## Calculated band gaps of crystals of space group Pmma

We calculated the band gaps of 7 crystals of space group Pmma with PBE0@PBE, using GPAW, and the results are listed below. We did not relax the structures with the same method. They had already been relaxed with r2SCAN. The mean atomic mass does not come out of the calculations but follows from the chemical formula.

\begin{tabular}{lrr}
\hline
crystal & mean atomic mass (u) & band gap (eV) \\
\hline
LaHfNO2 & 72.7 & 3.19 \\
SnSiO4 & 35.1 & 5.01 \\
ZrSnO4 & 45.7 & 5.42 \\
HfSnO4 & 60.2 & 5.44 \\
ZrSiO4 & 30.6 & 6.67 \\
HfSiO4 & 45.1 & 6.69 \\
SiGeO4 & 27.5 & 6.83 \\
\hline
\end{tabular}

SiGeO4 comes out on top in band gap, at 6.83 eV, while LaHfNO2 sits at the bottom with 3.19 eV. On the whole, a larger band gap goes with a lower mean atomic mass in this table. Expect some exceptions. Compare HfSnO4 with SnSiO4: HfSnO4 has a larger band gap (5.44 eV versus 5.01 eV), and still its mean atomic mass of 60.2 u is higher than the 35.1 u of SnSiO4. Crystals that contain silicon (4 of them) have a mean band gap of 6.30 eV, whereas the other crystals average 4.68 eV.